Listed are 10 crystals of space group R-3m that contain copper. For each, minimum optical phonon frequency, elastic constant C12, elastic constant C11 and mean nearest-neighbour distance were calculated with EAM, using LAMMPS 22 Jul 2025.

| crystal | min. optical phonon at Γ (cm⁻¹) | C12 (GPa) | C11 (GPa) | mean nearest-neighbour distance (Å) |
|---|---|---|---|---|
| Zr2FeCu3 | 101.06 | 107.2 | 259 | 2.5935 |
| CoCu3 | 77.95 | 99.9 | 234 | 2.5337 |
| TaCu | 73.13 | 108.3 | 221 | 2.7001 |
| Co3Ni3Cu2 | 94.43 | 93.9 | 220 | 2.4539 |
| FeCu | 94.87 | 101.5 | 216 | 2.5534 |
| Cu6Pt | 36.76 | 110.6 | 210 | 2.5511 |
| Co2Cu2Ag | 44.64 | 100.7 | 189 | 2.5340 |
| Al2Cu5Pt | 68.34 | 74.7 | 174 | 2.5469 |
| Cu3Ag2 | 51.22 | 85.7 | 158 | 2.6193 |
| Al3Cu4 | 48.08 | 65.6 | 119 | 2.6157 |

The data show a general tendency for elastic constant C11 to increase as minimum optical phonon frequency increases. Cu3Ag2 and Cu6Pt do not follow this tendency. The minimum optical phonon frequency of Cu3Ag2 is higher (51.22 cm⁻¹ vs. 36.76 cm⁻¹), yet its elastic constant C11 is lower than that of Cu6Pt (158 GPa vs. 210 GPa). Among the crystals listed, minimum optical phonon frequency is highest for Zr2FeCu3 and lowest for Cu6Pt, with 101.06 cm⁻¹ and 36.76 cm⁻¹ respectively.